**Films that contain germanium, with ionisation energy and minimum direct gap**

Here are 11 films that contain germanium. The ionisation energy and minimum direct gap in each row come from HSE06 calculations run in VASP. All structures were first relaxed with PBEsol. The calculations here then started from them.

| crystal | crystal structure | film | ionisation energy (eV) | minimum direct gap (eV) |
|---|---|---|---|---|
| Ge3N4(0001) | – | 8 Å, N at the surface | 6.7 | 2.0 |
| HgGeSe2(100) | Pmn2_1 | 3.9 Å | 6.0 | 1.0 |
| SiGe5(100) | Imm2 | 4.0 Å, H-capped | 5.4 | 2.9 |
| Si3Ge2Sn(100) | Imm2 | 8.0 Å, H-capped | 4.8 | 1.6 |
| Sc2GeS4(100) | I-4m2 | 5.2 Å | 5.3 | 2.6 |
| SiGeO4(110) | I4_1md | 6.5 Å | 9.7 | 4.9 |
| Ge3Te2S(010) | Cm | 8.1 Å | 5.1 | 1.2 |
| Ge2BiSbTe5(010) | Cm | 6.1 Å | 4.6 | 0.9 |
| GeS2(110) | I-42d | 7.9 Å | 7.4 | 3.0 |
| Ge2SnO6(001) | C2/c | 8.0 Å | 8.3 | 2.6 |
| GeSnTe2(010) | Cm | 6.5 Å | 4.7 | 0.8 |

Crystals with a higher ionisation energy mostly have a larger minimum direct gap too. SiGe5(100) and Ge3N4(0001) are one counterexample. The ionisation energy of Ge3N4(0001) (6.7 eV) is higher than that of SiGe5(100) (5.4 eV), but the minimum direct gap of Ge3N4(0001) (2.0 eV) is smaller than that of SiGe5(100) (2.9 eV). Split the table: 3 crystals contain tellurium. Their mean ionisation energy is 4.8 eV, against 6.7 eV for the rest. The ionisation energy ranges from 4.6 eV for Ge2BiSbTe5(010) up to 9.7 eV for SiGeO4(110).